The table lists 16 crystals of space group R-3c with their band gap, formation energy and minimum optical phonon frequency. All values were calculated with PBEsol in the unnamed code.

| crystal | band gap (eV) | formation energy (eV/atom) | min. optical phonon at Γ (cm⁻¹) |
|---|---|---|---|
| LiTaO3 | 3.3 | −2.75 | −163.3 |
| ScBiO3 | 2.0 | −2.36 | −146.7 |
| AlInO3 | 2.1 | −2.28 | −140.7 |
| LuAlO3 | 5.1 | −3.33 | −82.5 |
| ZnHgF3 | 0.0 | −1.64 | −26.4 |
| AgAu2Sn3 | 0.0 | −0.15 | 37.7 |
| Au2PdSn3 | 0.0 | −0.33 | 42.2 |
| NiAu2Sn3 | 0.0 | −0.20 | 44.3 |
| CuPd2Sn3 | 0.0 | −0.39 | 53.4 |
| Zr3N | 0.0 | −1.02 | 108.1 |
| La2O3 | 3.7 | −3.41 | 113.2 |
| In2O3 | 1.1 | −1.62 | 121.8 |
| InBO3 | 2.9 | −2.10 | 148.2 |
| Sc2O3 | 4.2 | −3.61 | 204.4 |
| Co2O3 | 0.4 | −1.14 | 268.3 |
| AlBO3 | 5.8 | −2.79 | 312.0 |

With almost equal formation energies (−2.75 eV/atom and −2.79 eV/atom), LiTaO3 and AlBO3 still differ clearly in band gap: 3.3 eV against 5.8 eV. The formation energy and the band gap tend to move in opposite directions. A higher formation energy usually comes with a smaller band gap. InBO3 and ScBiO3 break the tendency. With −2.10 eV/atom, InBO3 has a higher formation energy than ScBiO3, which has −2.36 eV/atom. Yet the band gap of InBO3, 2.9 eV, is larger than that of ScBiO3, 2.0 eV. Likewise, Co2O3 and ZnHgF3 run against the tendency. For Co2O3, the formation energy is −1.14 eV/atom and the band gap is 0.4 eV. For ZnHgF3, the values are −1.64 eV/atom and 0.0 eV. So Co2O3 has the higher formation energy but the larger band gap. The mean band gap is 3.1 eV for the 10 crystals that contain oxygen, and 0.0 eV for the others. Imaginary phonon frequencies are shown in the table with a negative sign. Any such value means that this form of the structure is not stable.